## Band gap and mean nearest-neighbour distance across sheets that contain oxygen

Here are 8 sheets that contain oxygen. We calculated their band gap and mean nearest-neighbour distance with PBE, using the unnamed code.

| crystal | band gap (eV) | mean nearest-neighbour distance (Å) |
|---|---|---|
| Cr2InFeI4O4 | 0.00 | 2.28 |
| CrClO | 0.73 | 2.11 |
| V2MoO8 | 1.25 | 1.72 |
| VClO | 0.00 | 2.09 |
| Pb2SeSO6 | 3.36 | 1.78 |
| MoTeO6 | 0.00 | 1.83 |
| Cr2InFeBr4O4 | 0.00 | 2.20 |
| Cr2InFeCl4O4 | 0.00 | 2.15 |

For the mean nearest-neighbour distance, the two ends are Cr2InFeI4O4 at 2.28 Å and V2MoO8 at 1.72 Å. Now compare the band gap with the mean nearest-neighbour distance. A larger band gap mostly comes with a smaller mean nearest-neighbour distance. Here's an exception. The band gap of CrClO, 0.73 eV, is larger than the 0.00 eV of MoTeO6. Even so, the mean nearest-neighbour distance of CrClO is larger: 2.11 Å, where MoTeO6 has 1.83 Å.